The table lists 13 point defects in crystals that contain oxygen together with their maximum shift of a host atom and outward shift of the neighbours, calculated with GFN1-xTB in tblite.

| crystal | crystal structure | defect | max. shift of a host atom (Å) | mean outward shift of neighbours (Å) |
|---|---|---|---|---|
| Ru3PbO8 | Cmmm | O vacancy (next to 1 O, 1 Pb and 2 Ru), cell of 23 atoms | 0.82 | −0.29 |
| Ga3PO7 | R3m | O vacancy (2-fold site), cell of 32 atoms | 0.64 | −0.26 |
| CaGa4O7 | C2/c | O vacancy (site 4 of 4), cell of 23 atoms | 0.38 | −0.26 |
| RuO2 | rutile | O vacancy, cell of 23 atoms | 0.23 | −0.12 |
| MgGa4CdO8 | F-43m | O vacancy (next to 1 Cd and 3 Ga), cell of 27 atoms | 1.13 | −0.11 |
| TiO | P-62m | O vacancy, cell of 35 atoms | 0.19 | −0.07 |
| MgGa2O4 | Imma | Ga-on-Mg antisite, cell of 28 atoms | 0.09 | −0.06 |
| Ga3NO3 | R-3m | N vacancy, cell of 27 atoms | 0.32 | −0.05 |
| Ga2O3 | C2/m | O vacancy (site 2 of 3), cell of 29 atoms | 0.54 | −0.03 |
| ScGa3O6 | R3 | Sc-on-Ga antisite (site 3 of 3), cell of 40 atoms | 0.15 | 0.02 |
| AlGa3O6 | R3 | Ga-on-Al antisite, cell of 40 atoms | 0.06 | 0.04 |
| Ti3O | P-31c | Ti vacancy, cell of 47 atoms | 0.14 | 0.12 |
| Ga3InO6 | Cm | In-on-Ga antisite (site 2 of 3), cell of 30 atoms | 0.17 | 0.17 |

The maximum shift of a host atom and the outward shift of the neighbours tend to move in opposite directions across the table. An exception is the O vacancy in Ga2O3 compared with the O vacancy in RuO2. Although the O vacancy in Ga2O3 has the larger maximum shift of a host atom, 0.54 Å against 0.23 Å, its outward shift of the neighbours of −0.03 Å is larger than the −0.12 Å of the O vacancy in RuO2. The maximum shift of a host atom ranges from 0.06 Å for the Ga-on-Al antisite in AlGa3O6 to 1.13 Å for the O vacancy in MgGa4CdO8.